**Exercise: comparing band gap and density across crystals that contain oxygen**

The table below lists the band gap and density of 11 crystals that contain oxygen, all calculated with PBE in VASP.

```
crystal             band gap (eV)  density (g/cm³)
KNaNbVO6 (Pmmm)              0.53            4.222
VO2 (P2_1/c)                 0.00            4.899
Sr2NiTeO6 (Immm)             0.86            5.068
BaNb2Bi2O11 (R-3m)           0.73            5.278
InAgO (P4_222)               0.00            6.194
InAgO (C2/m)                 0.00            6.456
ErNbO4 (Cmmm)                0.67            6.688
LuVO4 (P2_1)                 1.77            6.878
NbFePb2O6 (P4/mmm)           0.00            8.391
LuScBi2O6 (P3m1)             1.72            8.681
MgHg7O8 (P3m1)               0.00            9.096
```

In this set of crystals, knowing the band gap tells us little about the density.